Calculated mean nearest-neighbour distance and band gap for crystals that contain magnesium

Here we look at 13 crystals that contain magnesium. Their mean nearest-neighbour distance and band gap were calculated with RPBE+D3 in VASP 6.6.1 and are given in the table. The mean atomic mass simply follows from each formula and does not come from the calculations. Band gaps calculated with RPBE+D3 are usually smaller than measured ones.

```
crystal       structure  mean nearest-neighbour distance (Å)  mean atomic mass (u)  band gap (eV)
Mg2Hg4Te3Se3       P3m1                                 2.70                   123          0.000
MgZn2CdSe4           Pm                                 2.50                    73          1.338
LiMgBi           P4/nmm                                 2.88                    80          0.000
Mg3ZnO4          P4/mmm                                 2.12                    25          2.512
MgSnO2             P4mm                                 2.08                    44          1.429
Mg3ZnO4            Cmmm                                 2.12                    25          3.239
MgSnP            P4/nmm                                 2.55                    58          0.000
Mg3ZnO4           Pm-3m                                 2.14                    25          2.190
Mg3ZnO4            R-3m                                 2.13                    25          3.179
MgCu4Sn           F-43m                                 2.62                    66          0.000
Mg2Zn4Te3Se3       P3m1                                 2.55                    77          0.800
MgZn2O3           I-4m2                                 2.00                    34          1.476
MgZn2CdTe4           Pm                                 2.71                    97          1.130
```

The mean band gap is 2.337 eV for the 6 crystals that contain oxygen and 0.467 eV for those that do not. On the whole, the band gap goes down as the mean atomic mass goes up: where the mean atomic mass is higher, the band gap tends to be smaller. MgZn2CdTe4 and MgSnP go against this. Although MgZn2CdTe4 has the higher mean atomic mass of the two, 97 u against 58 u, its band gap is larger, 1.130 eV against 0.000 eV.